**Results for crystals of space group Pm: minimum direct gap, volume per atom and effective electron mass**

The table below lists the minimum direct gap, volume per atom and effective electron mass of 11 crystals of space group Pm, calculated with vdW-DF-C09 in SIESTA.

```
crystal     minimum direct gap (eV)  volume per atom (Å³)  electron mass (mₑ)
ScSb3Te5Se                    0.536                 30.88                0.22
Sn4Se3S                       0.561                 25.93                0.14
Ta3VS10                       0.732                 25.96                0.94
ScNbP2I2                      0.753                 26.90                1.33
MgZn2CdO4                     0.861                 13.41                0.18
Ge4Se3S                       0.924                 22.16                0.20
Ge5SnN8                       1.204                 13.14                0.21
HfGe5N8                       1.384                 13.33                0.24
TaSbO5                        1.413                 14.08                0.48
Zn2CdSnO4                     1.847                 13.47                0.51
BaSrTi2O6                     2.212                 12.28                0.62
```

On the whole, the minimum direct gap is smaller where the volume per atom is larger. The trend does not hold everywhere. Compare Zn2CdSnO4 and Ge5SnN8, with a volume per atom of 13.47 Å³ and 13.14 Å³ respectively. Although Zn2CdSnO4 has the larger volume per atom, its minimum direct gap of 1.847 eV is larger than the 1.204 eV found for Ge5SnN8. ScSb3Te5Se has the largest volume per atom in the table, at 30.88 Å³, whereas the smallest volume per atom belongs to BaSrTi2O6, at 12.28 Å³. Although the volume per atom of MgZn2CdO4 (13.41 Å³) is almost equal to that of Zn2CdSnO4 (13.47 Å³), their minimum direct gaps differ clearly, at 0.861 eV and 1.847 eV.